### Debye temperature and mean nearest-neighbour distance of crystals of space group P4_2/mnm

Calculation setup: PBEsol, code Quantum ESPRESSO. The table gives Debye temperature and mean nearest-neighbour distance for 7 crystals of space group P4_2/mnm.

| crystal | elastic Debye temperature (K) | mean nearest-neighbour distance (Å) |
|---|---|---|
| InP | 247.6 | 2.524 |
| Ge | 304.0 | 2.457 |
| ZnO | 353.9 | 1.938 |
| GaN | 563.0 | 1.917 |
| AlN | 832.0 | 1.868 |
| BeO | 1137.9 | 1.618 |
| SiO2 | 1168.0 | 1.766 |

Of all entries, InP has the largest mean nearest-neighbour distance, at 2.524 Å. BeO has the smallest, at 1.618 Å. Debye temperature and mean nearest-neighbour distance run against each other here: a higher Debye temperature mostly comes with a smaller mean nearest-neighbour distance. The tendency breaks for SiO2 and BeO. Although the Debye temperature of SiO2 (1168.0 K) is higher than that of BeO (1137.9 K), the mean nearest-neighbour distance of SiO2 (1.766 Å) is larger than that of BeO (1.618 Å).